# Refractive index at 193 nm, minimum direct gap and mean nearest-neighbour distance of selected crystals of space group I4/mmm

Calculation setup: PBEsol, code VASP 6.6.1. The table gives refractive index at 193 nm, minimum direct gap and mean nearest-neighbour distance for 10 crystals of space group I4/mmm.

| crystal | refractive index at 193 nm | minimum direct gap (eV) | mean nearest-neighbour distance (Å) |
|---|---|---|---|
| Ca2GeO4 | 2.47 | 3.7 | 1.982 |
| Ti3Bi4O12 | 2.08 | 2.4 | 2.033 |
| CaTa2Bi2O9 | 2.14 | 2.6 | 2.096 |
| Ta2PbBi2O9 | 1.92 | 2.7 | 2.109 |
| BaTa2Bi2O9 | 1.96 | 2.4 | 2.114 |
| MgSn2SeS2 | 1.50 | 0.3 | 2.691 |
| MgGe2SeS2 | 1.47 | 0.4 | 2.676 |
| Ba3PdO4 | 1.92 | 2.2 | 2.282 |
| Pb3Te2Se | 1.30 | 0.3 | 3.107 |
| MgPb2SeS2 | 1.46 | 1.1 | 2.718 |

Refractive index at 193 nm ranges from 1.30 for Pb3Te2Se to 2.47 for Ca2GeO4. Refractive index at 193 nm and mean nearest-neighbour distance run against each other here: a higher refractive index at 193 nm mostly comes with a smaller mean nearest-neighbour distance. The tendency breaks for CaTa2Bi2O9 and Ti3Bi4O12. Although the refractive index at 193 nm of CaTa2Bi2O9 (2.14) is higher than that of Ti3Bi4O12 (2.08), the mean nearest-neighbour distance of CaTa2Bi2O9 (2.096 Å) is larger than that of Ti3Bi4O12 (2.033 Å). The substitution series MgGe2SeS2 1.47, MgSn2SeS2 1.50, MgPb2SeS2 1.46 shows no steady direction in refractive index at 193 nm.